### Table of mean nearest-neighbour distance and density for crystals of space group I4/mmm

The table lists the mean nearest-neighbour distance and density of 14 crystals of space group I4/mmm, calculated with PBEsol in VASP.

| crystal | mean nearest-neighbour distance (Å) | density (g/cm³) |
|---|---|---|
| Hg5Te3S2 | 2.80 | 9.708 |
| Mn2Fe2Co10NiPd | 2.44 | 9.463 |
| Cu2PdH2 | 1.79 | 9.078 |
| Fe2Ni | 2.44 | 8.673 |
| SrFePbBi | 2.97 | 8.566 |
| CeGa2Ni2 | 2.51 | 8.077 |
| In2AgSn2 | 3.11 | 7.973 |
| Hf3Nb2Se10 | 2.76 | 7.662 |
| Zr2Ni3Pb2O8 | 2.03 | 7.243 |
| DyMn2Si2 | 2.46 | 7.239 |
| Mg2CoNi4RhC2 | 2.05 | 7.050 |
| YAl8Fe4 | 2.56 | 4.753 |
| Al5Ni2 | 2.57 | 4.367 |
| Na2PdH2 | 1.96 | 3.673 |

At 9.708 g/cm³, the density of Hg5Te3S2 is the highest in the table. At 3.673 g/cm³, that of Na2PdH2 is the lowest. There is no clear link between density and mean nearest-neighbour distance here. Similar density does not mean similar mean nearest-neighbour distance: CeGa2Ni2 and In2AgSn2 have 8.077 g/cm³ and 7.973 g/cm³, but 2.51 Å and 3.11 Å.